**Computed ionisation energy and net spin moment per atom of single layers that contain chlorine**

This table covers 7 single layers that contain chlorine. Their ionisation energy and net spin moment per atom were obtained from calculations with rev-vdW-DF2 in VASP.

```
crystal	ionisation energy (eV)	net moment per atom (μB)
Ni2BrCl3	6.39	0.7
CoCl2	6.38	1.0
ScFeCl6	7.52	0.6
MnGeCl6	6.42	0.6
CdCoCl4	6.64	0.5
CrClO	5.82	1.0
CuCl2	6.71	0.3
```

The ionisation energy ranges from 5.82 eV for CrClO to 7.52 eV for ScFeCl6. As the ionisation energy increases, the net spin moment per atom tends to decrease. ScFeCl6 has a higher ionisation energy than CdCoCl4 (7.52 eV against 6.64 eV), yet its net spin moment per atom is larger, at 0.6 μB against 0.5 μB.